Below are 11 films that contain sulfur with their surface energy and mean nearest-neighbour distance. The values come from PET-OMat-S calculations in UPET.

| crystal | crystal structure | film | surface energy (J/m²) | mean nearest-neighbour distance (Å) |
|---|---|---|---|---|
| Zn2CdHgS4(11-20) | P3m1 | 8.0 Å | 0.233 | 2.381 |
| Na2SO4(001) | Fddd | 9.3 Å | 0.315 | 1.740 |
| SrS(001) | rock salt | 14.9 Å | 0.381 | 3.001 |
| YS(001) | rock salt | 8.2 Å | 0.425 | 2.693 |
| Mg2ZnSe2S(100) | Cmc2_1 | 12.3 Å | 0.427 | 2.451 |
| MnCdS2(11-20) | R3m | 6.1 Å | 0.429 | 2.398 |
| ZnS(001) | P4_2/mnm | 15.2 Å | 0.438 | 2.301 |
| MnZnSO(11-20) | P3m1 | 5.5 Å | 0.522 | 2.043 |
| InAgS2(11-20) | R-3m | 5.7 Å | 0.585 | 2.553 |
| ScS(110) | rock salt | 10.9 Å | 0.930 | 2.548 |
| TiS(11-20) | WC type | 8.2 Å | 1.420 | 2.431 |

In this table the mean nearest-neighbour distance and the surface energy show no clear relation. The extremes of surface energy are TiS(11-20) with 1.420 J/m² and Zn2CdHgS4(11-20) with 0.233 J/m². MnCdS2(11-20) and TiS(11-20) have nearly the same mean nearest-neighbour distance (2.398 Å and 2.431 Å) but clearly different surface energies (0.429 J/m² and 1.420 J/m²).